## Table of density, volume per atom and band gap for crystals of four elements

Listed below are 17 crystals of four elements with their density, volume per atom and band gap. These are calculated values, obtained with PBE+D3(BJ) in VASP. The mean atomic mass follows from the formula alone and was not calculated.

| crystal | density (g/cm³) | volume per atom (Å³) | mean atomic mass (u) | band gap (eV) |
|---|---|---|---|---|
| Cs2AgBiBr6 (Fm-3m) | 4.88 | 36.1 | 106 | 1.2 |
| WBrCl3O (P1) | 4.37 | 24.5 | 64 | 1.6 |
| SrCdSiS4 (Ama2) | 3.62 | 23.4 | 51 | 2.8 |
| Si8GeSb3S2 (P1) | 4.03 | 21.4 | 52 | 0.0 |
| HgC2S2N2 (C2/m) | 3.82 | 19.7 | 45 | 2.2 |
| Cu2ZnSnS4 (I-4) | 4.64 | 19.6 | 55 | 0.2 |
| LaRuAsO (P4/nmm) | 7.74 | 17.7 | 83 | 0.0 |
| ZnGaSiH (P3m1) | 4.46 | 15.3 | 41 | 0.0 |
| H2CClF (P2_1) | 1.62 | 14.1 | 14 | 6.0 |
| Ta3Au2AsO13 (Cm) | 7.60 | 14.0 | 64 | 0.0 |
| InMoSbO6 (P2_12_12) | 5.65 | 14.0 | 48 | 2.4 |
| LaTaNO2 (Imma) | 9.25 | 13.1 | 73 | 0.0 |
| AgH8O4F (P1) | 2.01 | 11.7 | 14 | 3.1 |
| MgH16Cl2O8 (P1) | 1.30 | 11.3 | 9 | 3.8 |
| H23C2NO10 (P1) | 0.95 | 10.8 | 6 | 4.7 |
| H7C2SN (Cc) | 1.24 | 9.4 | 7 | 3.7 |
| BH8C2N (P-1) | 0.99 | 7.9 | 5 | 5.4 |

The density is highest for LaTaNO2 and lowest for H23C2NO10, at 9.25 g/cm³ and 0.95 g/cm³. There is a general tendency for the density to be higher where the mean atomic mass is higher. This does not hold for WBrCl3O and InMoSbO6. The mean atomic mass of WBrCl3O is higher, at 64 u against 48 u, but its density is lower, at 4.37 g/cm³ against 5.65 g/cm³. Although the atoms of WBrCl3O are heavier, it is the less dense of the two. Its volume per atom of 24.5 Å³, compared with 14.0 Å³ for InMoSbO6, more than offsets the extra mass. Taking separately the 7 crystals that contain hydrogen, I find a mean density of 1.80 g/cm³, compared with 5.56 g/cm³ for the other crystals. Whether each of these crystals can be made is not something these calculations reveal, and a number of them exist only on paper.